### Point defects in crystals that contain indium: gap between filled and empty levels and maximum atomic spin moment

Given: the gap between filled and empty levels and maximum atomic spin moment of 10 point defects in crystals that contain indium, as calculated with B3LYP in VASP 6.6.1. The geometries come from an earlier relaxation with another method, PBEsol.

| crystal | crystal structure | defect | gap between filled and empty levels (eV) | max. spin moment of an atom (μB) |
|---|---|---|---|---|
| ScInO3 | P6_3/mmc | Sc vacancy, cell of 29 atoms | 0.0 | 0.6 |
| ScInSi2O7 | C2 | 14.3% N | 2.7 | 0.6 |
| AlInCu2O4 | P-3m1 | Cu-on-In antisite, cell of 32 atoms | 1.0 | 0.9 |
| GaInCu2O4 | P-3m1 | Ga vacancy, cell of 31 atoms | 0.0 | 0.2 |
| ZnIn4CdO8 | F-43m | 12.5% N | 0.0 | 0.5 |
| In4SbAs3 | P-43m | Sb vacancy, cell of 31 atoms | 0.5 | 0.0 |
| ZnIn2Se4 | I-4 | In vacancy (site 1 of 2), cell of 34 atoms | 1.5 | 0.3 |
| AlIn5N6 | P3m1 | In vacancy (site 2 of 5), cell of 35 atoms | 1.1 | 0.5 |
| ScIn3N4 | P3m1 | C-doped, cell of 32 atoms | 0.0 | 0.4 |
| AlInP2 | P3m1 | Al vacancy, cell of 35 atoms | 0.5 | 0.1 |

Here the maximum atomic spin moment does not follow the gap between filled and empty levels in any clear pattern.